**Computed surface energy, work function, mean nearest-neighbour distance and band gap of films that contain sulfur**

All 10 films that contain sulfur in the table were run through the unnamed code with r2SCAN to obtain their surface energy, work function, mean nearest-neighbour distance and band gap.

| crystal | crystal structure | film | surface energy (J/m²) | work function (eV) | mean nearest-neighbour distance (Å) | band gap (eV) |
|---|---|---|---|---|---|---|
| PtS2(110) | Pa-3 | 10.3 Å | 0.276 | 5.7 | 2.2717 | 0.0 |
| Ni3S2(0001) | R32 | 4.8 Å | 1.438 | 5.4 | 2.1782 | 0.0 |
| NbPS(001) | Immm | 6.0 Å | 1.471 | 5.2 | 2.4515 | 0.0 |
| MgNb2S4(100) | Pnnm | 11.5 Å | 1.593 | 4.6 | 2.4615 | 0.0 |
| Ti2SeS(11-20) | P-6m2 | 6.6 Å | 1.012 | 4.0 | 2.3925 | 0.0 |
| NbS(11-20) | NiAs type | 6.5 Å | 1.024 | 3.9 | 2.4245 | 0.0 |
| Ti2CS(11-20) | P6_3/mmc | 4.7 Å | 2.324 | 3.9 | 2.1569 | 0.0 |
| Sc6As2S(110) | C2/m | 10.6 Å | 1.492 | 3.4 | 2.6206 | 0.0 |
| Sc3S2(11-20) | R-3m | 7.1 Å | 1.235 | 3.1 | 2.4972 | 0.0 |
| CeS(110) | rock salt | 22.1 Å | 1.335 | 2.4 | 2.8208 | 0.0 |

At the top of the range sits CeS(110), with a mean nearest-neighbour distance of 2.8208 Å. Ti2CS(11-20) is at the bottom with 2.1569 Å. Set side by side, work function and mean nearest-neighbour distance mostly run against each other, a larger work function going with a smaller mean nearest-neighbour distance. An exception is NbPS(001) against Ti2CS(11-20). Its work function is larger (5.2 eV against 3.9 eV), yet its mean nearest-neighbour distance is larger (2.4515 Å against 2.1569 Å).